# Computed density of states near the Fermi level and change in volume per atom of point defects in crystals that contain sulfur

For 15 point defects in crystals that contain sulfur, the density of states near the Fermi level and change in volume per atom were obtained from PBE+D3(BJ) calculations carried out in VASP 6.6.1, and the results are compiled below.

| crystal | crystal structure | defect | DOS within 0.4 eV of the Fermi level (states/eV per atom) | change in volume (%) |
|---|---|---|---|---|
| TaMoSe2S2 | P3m1 | Cl-doped, −1.5% biaxial strain in the (0001) plane, cell of 24 atoms | 0.43 | −1.174 |
| Ti2WMoS8 | P3m1 | As-doped, cell of 36 atoms | 0.33 | −0.225 |
| NbWSeS3 | P3m1 | 8.33% Br | 0.31 | −0.005 |
| TiPtS4 | P-3m1 | In-doped, cell of 24 atoms | 0.18 | 0.732 |
| NbSeS | R3m | 8.33% P | 0.57 | 1.278 |
| TiMoSe2S2 | P-6m2 | Sc-doped, cell of 24 atoms | 0.21 | 1.285 |
| HfTiSn2S8 | Cm | Bi-doped, cell of 24 atoms | 0.18 | 1.669 |
| Pt3Se5S | P3m1 | Sb-doped, cell of 36 atoms | 0.25 | 1.879 |
| NbSnSe2S2 | P3m1 | Bi-doped, cell of 24 atoms | 0.37 | 2.020 |
| TaNbS4 | P-3m1 | 12.5% Br | 0.49 | 2.267 |
| ZrW3S8 | P-6m2 | Bi-doped, cell of 36 atoms | 0.27 | 2.405 |
| Sn2Te2SeS | P3m1 | Bi-doped, cell of 24 atoms | 0.36 | 2.479 |
| TiSeS | P-3m1 | 25% Bi | 0.36 | 3.465 |
| PtTeS | P3m1 | 16.7% Sb | 0.28 | 3.648 |
| Ti2Sn2Te3S5 | Pm | 20% Cl | 0.36 | 3.812 |

Although the changes in volume per atom of NbSeS with 8.33% P and Sc-doped TiMoSe2S2 are almost equal, at 1.278 % and 1.285 %, their densities of states near the Fermi level differ markedly, at 0.57 states/eV per atom and 0.21 states/eV per atom. The change in volume per atom and the density of states near the Fermi level of the listed crystals do not appear to be correlated in any clear way. For the 4 crystals that contain niobium, the density of states near the Fermi level averages 0.43 states/eV per atom, against 0.29 states/eV per atom for all other entries.